### Crystals that contain selenium and their calculated Debye temperature, linear thermal expansion coefficient at 300 K, mean nearest-neighbour distance and longitudinal speed of sound

Using UPET with PET-OMAD-S, the Debye temperature, linear thermal expansion coefficient at 300 K, mean nearest-neighbour distance and longitudinal speed of sound were calculated for 11 crystals that contain selenium, and the results are collected below.

```json
[
  {"crystal": "Rb6Te2Se", "structure": "Immm", "elastic Debye temperature (K)": 129, "linear thermal expansion at 300 K (×10⁻⁶/K)": 31.8, "mean nearest-neighbour distance (Å)": 3.5121, "longitudinal speed of sound (km/s)": 2.6},
  {"crystal": "TeSe5", "structure": "C2", "elastic Debye temperature (K)": 226, "linear thermal expansion at 300 K (×10⁻⁶/K)": 24.2, "mean nearest-neighbour distance (Å)": 2.4847, "longitudinal speed of sound (km/s)": 3.2},
  {"crystal": "Pb4SeS3", "structure": "Pm-3m", "elastic Debye temperature (K)": 197, "linear thermal expansion at 300 K (×10⁻⁶/K)": 26.1, "mean nearest-neighbour distance (Å)": 2.9787, "longitudinal speed of sound (km/s)": 3.3},
  {"crystal": "Ba2TeSe", "structure": "P4/mmm", "elastic Debye temperature (K)": 183, "linear thermal expansion at 300 K (×10⁻⁶/K)": 17.3, "mean nearest-neighbour distance (Å)": 3.3839, "longitudinal speed of sound (km/s)": 3.4},
  {"crystal": "MgPbTeSe", "structure": "R3m", "elastic Debye temperature (K)": 213, "linear thermal expansion at 300 K (×10⁻⁶/K)": 18.3, "mean nearest-neighbour distance (Å)": 2.9076, "longitudinal speed of sound (km/s)": 3.5},
  {"crystal": "MgCd2Se3", "structure": "P3m1", "elastic Debye temperature (K)": 185, "linear thermal expansion at 300 K (×10⁻⁶/K)": 4.0, "mean nearest-neighbour distance (Å)": 2.6029, "longitudinal speed of sound (km/s)": 3.7},
  {"crystal": "K4SeS", "structure": "P4/mmm", "elastic Debye temperature (K)": 216, "linear thermal expansion at 300 K (×10⁻⁶/K)": 27.4, "mean nearest-neighbour distance (Å)": 3.2158, "longitudinal speed of sound (km/s)": 3.8},
  {"crystal": "BeCd2Se3", "structure": "I-4m2", "elastic Debye temperature (K)": 227, "linear thermal expansion at 300 K (×10⁻⁶/K)": 5.8, "mean nearest-neighbour distance (Å)": 2.4522, "longitudinal speed of sound (km/s)": 4.0},
  {"crystal": "Zn2CdSe3", "structure": "I-4m2", "elastic Debye temperature (K)": 234, "linear thermal expansion at 300 K (×10⁻⁶/K)": 7.6, "mean nearest-neighbour distance (Å)": 2.4781, "longitudinal speed of sound (km/s)": 4.0},
  {"crystal": "Mg4TeSe3", "structure": "Cm", "elastic Debye temperature (K)": 211, "linear thermal expansion at 300 K (×10⁻⁶/K)": 3.1, "mean nearest-neighbour distance (Å)": 2.5976, "longitudinal speed of sound (km/s)": 4.2},
  {"crystal": "ZnCu2GeSe4", "structure": "I-42m", "elastic Debye temperature (K)": 260, "linear thermal expansion at 300 K (×10⁻⁶/K)": 7.4, "mean nearest-neighbour distance (Å)": 2.3855, "longitudinal speed of sound (km/s)": 4.3}
]
```

- Among the crystals listed, Rb6Te2Se has the largest mean nearest-neighbour distance (3.5121 Å) and ZnCu2GeSe4 the smallest (2.3855 Å).
- In general, the mean nearest-neighbour distance is smaller where the Debye temperature is higher, although the trend is not strict.
- The tendency does not hold for K4SeS and MgCd2Se3. Although K4SeS has a higher Debye temperature (216 K, against 185 K for MgCd2Se3), its mean nearest-neighbour distance of 3.2158 Å is larger than the 2.6029 Å of MgCd2Se3.
- With Debye temperature values of 183 K and 185 K, Ba2TeSe and MgCd2Se3 are close in this respect. Their mean nearest-neighbour distance, however, is 3.3839 Å and 2.6029 Å respectively.